Crystals of space group P3m1: formation energy and mean nearest-neighbour distance

Calculated with PBE in the unnamed code, the formation energy and mean nearest-neighbour distance of 8 crystals of space group P3m1 are set out below. Unlike the other values, the mean atomic mass is fixed by the formula and was not calculated.

| crystal | formation energy (eV/atom) | mean nearest-neighbour distance (Å) | mean atomic mass (u) |
|---|---|---|---|
| B2AsN | 0.1858 | 1.732 | 27.64 |
| ZrHfMoN3 | −1.1570 | 2.204 | 67.95 |
| Si3Ge3Sn2 | 0.1286 | 2.500 | 67.45 |
| GaInAs2N4 | 0.4644 | 2.014 | 48.80 |
| HgPbS2 | −0.2466 | 2.661 | 117.98 |
| InAg9SnBi | 0.0140 | 2.990 | 117.78 |
| Hg6TeSe5 | −0.1928 | 2.725 | 143.83 |
| Mg4SiSn3As8 | −0.2341 | 2.523 | 67.55 |

At 0.4644 eV/atom, the formation energy of GaInAs2N4 is the highest in the table. The formation energy of ZrHfMoN3, at −1.1570 eV/atom, is the lowest. There is a general tendency for a higher formation energy to be accompanied by a lower mean atomic mass.

The tendency does not hold for Hg6TeSe5 and ZrHfMoN3. Here the crystal with the higher formation energy, Hg6TeSe5 (−0.1928 eV/atom against −1.1570 eV/atom), has the higher mean atomic mass (143.83 u against 67.95 u). Averaged over the 3 crystals that contain arsenic, the formation energy is 0.1387 eV/atom. For the others the mean is −0.2908 eV/atom.